## Calculated elastic constant C13, elastic constant C33 and band gap of crystals that contain magnesium

This table gives calculated elastic constant C13, elastic constant C33 and band gap for 9 crystals that contain magnesium. The calculations used PBEsol and were run in the unnamed plane-wave code.

```
crystal             C13 (GPa)  C33 (GPa)  band gap (eV)
MgSb2O6 (P4_2/mnm)     113.01        379           1.27
MgCu3Se2S2 (P3m1)       56.84        124           0.00
MgAl (R-3m)             38.18         98           0.00
Mg3Zn2CdSe6 (P31m)      36.56         87           1.49
Mg3In2 (R-3m)           28.28         72           0.00
MgGeBiN (P3m1)          35.44         65           0.00
MgHgTe2 (I-42d)         33.75         50           0.78
KMg2GaS4 (I-42m)        34.79         31           2.60
NaMg2AlTe4 (I-42m)      28.23         30           2.15
```

A higher elastic constant C13 tends to go with a higher elastic constant C33, although the relation is not strict. Against this tendency, the elastic constant C33 of KMg2GaS4 is lower than that of Mg3In2, 31 GPa as opposed to 72 GPa, even though KMg2GaS4 has the higher elastic constant C13 of the two (34.79 GPa as opposed to 28.28 GPa). The highest elastic constant C13 belongs to MgSb2O6 (113.01 GPa), the lowest to NaMg2AlTe4 (28.23 GPa).